For 9 crystals of three elements, the band gaps were calculated with AM05 using Quantum ESPRESSO, and the results are given below. Geometries were taken from a prior relaxation with PBE+D3(BJ). Unlike the other columns, the mean atomic mass follows directly from each formula.

```
crystal,structure,band gap (eV),mean atomic mass (u)
WSeS,Cm,0.9,98.3
W2Se3S,Cm,0.9,106.1
SrPbF4,P4/nmm,4.2,61.8
W4Se5S3,Cm,0.8,102.2
WSeS,P6_3mc,0.8,98.3
BaPbF4,P4/nmm,4.1,70.1
WSeS,P-6m2,0.5,98.3
TaSeS,P-6m2,0.0,97.3
NbW3S8,P-6m2,0.0,75.1
```

No clear connection between the band gap and the mean atomic mass appears in these data.